Calculated formation energy, density of states near the Fermi level and maximum atomic spin moment in crystals of space group Cm that contain cobalt

Calculations with PBE in VASP gave formation energy, density of states near the Fermi level and maximum atomic spin moment for 13 crystals of space group Cm that contain cobalt. The table collects the results. No calculation enters the mean atomic mass. It is fixed by the composition.

```
crystal    formation energy (eV/atom)  DOS within 0.2 eV of the Fermi level (states/eV per atom)  mean atomic mass (u)  max. spin moment of an atom (μB)
CoNiPd2                        0.0408                                                      1.237                  82.6                             1.977
FeCoPd2                       -0.0129                                                      0.827                  81.9                             2.995
MnCoPd2                       -0.0373                                                      0.765                  81.7                             3.690
Co2RhRu                        0.0951                                                      1.300                  80.5                             1.434
Ga2Co3Sn2                     -0.0694                                                      0.898                  79.1                             0.965
Co4NiRh                        0.0217                                                      1.011                  66.2                             1.757
Co5NiPd                        0.0495                                                      1.129                  65.7                             1.780
Co5NiRu                        0.0950                                                      1.439                  64.9                             1.744
Co3NiCu2                       0.0687                                                      1.010                  60.4                             1.675
MnFe5Co                        0.0286                                                      0.957                  56.2                             2.343
AlCoNi                        -0.3011                                                      0.910                  48.2                             0.671
FeCo2NiB2                     -0.2399                                                      1.066                  42.3                             2.070
MnFe2CoB2                     -0.3144                                                      0.736                  41.2                             1.908
```

In most pairs of crystals, the one with the higher density of states near the Fermi level also has the higher formation energy. One exception is AlCoNi. Its density of states near the Fermi level of 0.910 states/eV per atom exceeds the 0.765 states/eV per atom of MnCoPd2. Its formation energy, -0.3011 eV/atom, is nevertheless lower than the -0.0373 eV/atom of MnCoPd2. The crystals Ga2Co3Sn2 and AlCoNi have nearly the same density of states near the Fermi level, 0.898 states/eV per atom and 0.910 states/eV per atom. Their formation energy differs clearly, with -0.0694 eV/atom for Ga2Co3Sn2 and -0.3011 eV/atom for AlCoNi.